**Table of computed work function and density of states near the Fermi level for films with (010) faces**

Listed below are 18 films with (010) faces together with their work function and density of states near the Fermi level. These quantities were computed with revPBE, and the calculations were run in GPAW. The atomic positions and cell shapes were taken from earlier relaxations carried out with PBEsol.

| crystal | crystal structure | film | work function (eV) | DOS within 0.2 eV of the Fermi level (states/eV per atom) |
|---|---|---|---|---|
| ZrNiSi2(010) | Pmn2_1 | 11.3 Å | 3.1 | 0.50 |
| ZrTiSiGe(010) | P2_1/m | 7.4 Å | 3.6 | 0.64 |
| TiPtSi2(010) | Pmn2_1 | 11.2 Å | 3.8 | 0.74 |
| Ti2SiGe(010) | C2/m | 7.3 Å | 3.8 | 0.73 |
| AuPdSn8(010) | C222 | 11.5 Å | 3.9 | 0.44 |
| HfTiSi2(010) | Pmc2_1 | 5.1 Å | 4.0 | 1.04 |
| Si2GeSn(010) | Cm | 5.1 Å | 4.0 | 0.46 |
| TaWSi4(010) | Cmmm | 15.9 Å | 4.2 | 0.35 |
| TiTaAl4(010) | Amm2 | 7.8 Å | 4.2 | 0.50 |
| ZrTiSi4(010) | Amm2 | 5.4 Å | 4.2 | 0.79 |
| AgAu(010) | Pmmn | 6.1 Å | 4.5 | 0.35 |
| NbW2Mo(010) | Cmm2 | 9.0 Å | 4.5 | 0.76 |
| TiPdSi2(010) | Pmc2_1 | 9.5 Å | 4.6 | 0.54 |
| Pt2SiGe(010) | P2_1/m | 7.3 Å | 4.6 | 0.38 |
| NaO2(010) | Pnnm | 13.9 Å | 4.6 | 1.13 |
| MoP2(010) | Cmc2_1 | 5.6 Å | 4.8 | 0.58 |
| CoB4(010) | Pnnm | 10.6 Å | 5.4 | 0.39 |
| TiIrO4(010) | Cmmm | 12.9 Å | 5.8 | 0.46 |

Among the crystals in the table, TiIrO4(010) has the largest work function, at 5.8 eV, and ZrNiSi2(010) has the smallest work function, at 3.1 eV. The work function does not follow the density of states near the Fermi level in any recognizable way across the crystals listed. Taken as a group, the 3 crystals that contain zirconium reach a mean work function of 3.6 eV. The mean for the rest of the table is 4.4 eV.